For 9 films with (001) faces, we calculated the density of states near the Fermi level and work function with WC, using SIESTA 5.4.2. The results are given below. Structural relaxation had been carried out with PBE before the present calculations.

| crystal | crystal structure | film | DOS within 0.2 eV of the Fermi level (states/eV per atom) | work function (eV) |
|---|---|---|---|---|
| Ti2Ag(001) | I4/mmm | 6.0 Å | 2.3 | 3.49 |
| AlCo(001) | P2_13 | 11.5 Å | 1.2 | 4.39 |
| In2Ni3Sb2(001) | C2/m | 10.3 Å | 0.6 | 4.38 |
| PtSn4(001) | Ccce | 9.8 Å | 0.6 | 4.23 |
| TiMoC2(001) | – | 9 Å, Mo at the surface | 0.5 | 3.88 |
| NiSi(001) | Pnma | 14.0 Å | 0.4 | 4.35 |
| Ti3CN2(001) | Immm | 13.6 Å | 0.4 | 2.70 |
| W2MoSi6(001) | C2/m | 17.9 Å | 0.3 | 3.89 |
| NiPdGe(001) | P4/nmm | 6.3 Å | 0.1 | 4.40 |

The work function spans from 2.70 eV for Ti3CN2(001) to 4.40 eV for NiPdGe(001). The work function and the density of states near the Fermi level show no clear relation in this set. Separating the 3 crystals that contain titanium from the rest gives a mean work function of 3.36 eV for this group and 4.27 eV for the remainder. The work function of AlCo(001) (4.39 eV) is close to that of NiPdGe(001) (4.40 eV), whereas their density of states near the Fermi level differs clearly, 1.2 states/eV per atom compared with 0.1 states/eV per atom.